Calculations with PBEsol in SIESTA provided the Poisson's ratio, effective electron mass and shear modulus of 8 crystals that contain titanium, which are listed in the table below. The column with the mean atomic mass is derived from the formula and not from any calculation.

```
crystal           structure  mean atomic mass (u)  Poisson's ratio  electron mass (mₑ)  shear modulus (GPa)
SrTiO3     cubic perovskite                 36.70            0.235               0.525                  123
TiO2               I4_1/amd                 26.62            0.363               0.538                   58
TiAlAu         half-Heusler                 90.61            0.311               0.563                   57
Ba2TiPbO6             Fm-3m                 62.57            0.250               0.358                   89
Sr2ZrTiO6              P4/m                 41.03            0.242               0.586                  106
TiInAu         half-Heusler                119.89            0.338               0.563                   47
TiO2                  Fd-3m                 26.62            0.418               0.899                   17
HfTiS4                  I-4                 59.10            0.261               1.187                    8
```

The Poisson's ratio and the shear modulus tend to move in opposite directions: where the Poisson's ratio is higher, the shear modulus is mostly lower. One counterexample is TiO2 (I4_1/amd), whose Poisson's ratio of 0.363 is higher than that of HfTiS4 (0.261). Its shear modulus of 58 GPa is nevertheless higher than the 8 GPa found for HfTiS4. The highest Poisson's ratio in the table belongs to TiO2 (Fd-3m) (0.418), the lowest to SrTiO3 (0.235).